### Ionisation energy and band gap in a set of films that contain cadmium

All of the numbers in the following table come from calculations with PBEsol+D3(BJ), run in VASP 6.6.1. They give the ionisation energy and band gap of 6 films that contain cadmium. It is important to know that the atomic positions and cell shapes came from an earlier relaxation with PBE.

```
crystal         crystal structure   film  ionisation energy (eV)  band gap (eV)
CdSnP2(11-20)                 R3m  8.5 Å                    5.15           0.54
ZnCdTe2(11-20)                R3m  6.8 Å                    5.32           1.52
CdTe(10-10)              wurtzite  4.0 Å                    5.44           1.67
ZnCdO2(11-20)                P3m1  3.4 Å                    5.93           1.48
Cd2SeS(11-20)                P3m1  4.3 Å                    6.06           2.23
CdZnS2(11-20)                 R3m  4.0 Å                    6.13           2.36
```

There is a clear trend between the band gap and the ionisation energy. On the whole, the crystals with a larger band gap also show a higher ionisation energy. The comparison of ZnCdTe2(11-20) with ZnCdO2(11-20) goes against the trend. Although ZnCdTe2(11-20) has the larger band gap of the two, 1.52 eV rather than 1.48 eV, its ionisation energy is lower: 5.32 eV against 5.93 eV. If we sort the table by band gap, CdZnS2(11-20) comes out on top with 2.36 eV, and CdSnP2(11-20) sits at the bottom with 0.54 eV.